This table collects the transverse speed of sound and density of 13 crystals of two elements. Each value was calculated in CP2K 2026.2 with rev-vdW-DF2.

```
crystal,transverse speed of sound (km/s),density (g/cm³)
GaIr3 (Cu3Au type),2.162,18.6
InIr3 (Cu3Au type),2.204,18.3
TaW (Cmmm),2.116,18.1
TaW (CsCl type),2.142,18.0
TaC (rock salt),3.979,14.6
Ag3Au (Cu3Au type),1.611,12.4
PtAs2 (Pa-3),2.860,10.3
WSe2 (Pa-3),2.365,9.4
HfSe2 (Pa-3),2.085,7.8
YCd3 (Fm-3m),1.701,7.7
LaSn3 (Cu3Au type),1.810,7.1
NbP (I4_1md),4.135,6.4
LiCl (zinc blende),2.195,1.7
```

No clear trend connects the density with the transverse speed of sound among these crystals. Of all entries, NbP shows the highest transverse speed of sound and Ag3Au the lowest, with values of 4.135 km/s and 1.611 km/s.